Using PBE in VASP, we computed the maximum atomic spin moment and mean nearest-neighbour distance of 21 crystals that contain vanadium. The table summarizes what came out.

```
crystal            max. spin moment of an atom (μB)  mean nearest-neighbour distance (Å)
BaSrVSbO6 (Pm)                                  0.6                                2.010
NbVTe5 (Amm2)                                   1.9                                2.694
Ti2NbVO8 (Cmm2)                                 1.5                                1.965
TaNbVMoO8 (Cmm2)                                1.8                                2.012
TiVPb2O6 (P4/mmm)                               0.9                                2.125
Ti2NbVO8 (Pmmm)                                 1.3                                1.981
NbV3O8 (Cmmm)                                   1.4                                1.954
NbVO4 (I-4m2)                                   1.7                                1.987
VFeNiSi (I-4m2)                                 1.2                                2.464
Ca2VSbO6 (I4/m)                                 1.8                                2.082
MgVAsP (P-6m2)                                  0.8                                2.522
ZrHf2V (Imm2)                                   1.4                                2.808
HfV2MoSe8 (Cmmm)                                1.3                                2.494
Cs4VBiCl12 (R-3m)                               0.5                                2.753
Lu2VCrO6 (P4/mmm)                               2.5                                2.043
La2VAlO6 (P4/mmm)                               1.6                                2.070
ZrHfVN3 (P-3m1)                                 0.7                                2.192
TiVO4 (Cmmm)                                    1.0                                1.937
NbVO4 (Imm2)                                    1.6                                1.875
Li2VMn3O8 (C2/m)                                3.1                                1.927
Li8VO6 (R-3)                                    1.0                                1.927
```

The largest maximum atomic spin moment in the table belongs to Li2VMn3O8, and the smallest maximum atomic spin moment belongs to Cs4VBiCl12. No clear trend links maximum atomic spin moment to mean nearest-neighbour distance in this set of crystals.